# Computed band gaps for a set of crystals that contain gallium

The following table contains calculated values of band gaps for 11 crystals that contain gallium. The calculations were carried out in the unnamed code with HSE06. Before these calculations, the crystal structures had been relaxed with r2SCAN. It should be kept in mind that the mean atomic mass follows from the formula and is not a result of the calculations.

| crystal | structure | mean atomic mass (u) | band gap (eV) |
|---|---|---|---|
| AlGa2In2Sb5 | R3m | 100.5 | 0.26 |
| Ga2In5As7 | R3m | 88.4 | 0.38 |
| HfZn3AlGa2 | C2/m | 77.3 | 0.00 |
| Ga5InAs6 | P3m1 | 76.1 | 0.85 |
| Sc2GaAg | P4/mmm | 66.9 | 0.00 |
| ScAl2GaAs4 | P4/mmm | 58.5 | 0.00 |
| Sc2GaCu | P4/mmm | 55.8 | 0.00 |
| GaB2As3 | P3m1 | 52.7 | 0.81 |
| TaGaO4 | C2/m | 52.4 | 5.82 |
| Sc2AlGa | P4/mmm | 46.7 | 0.00 |
| VGa3O7 | R3m | 33.8 | 5.00 |

From these values, no clear connection between mean atomic mass and band gap can be drawn. If only the 4 crystals that contain scandium are considered, a mean band gap of 0.00 eV is obtained, compared with 1.87 eV for the remaining crystals.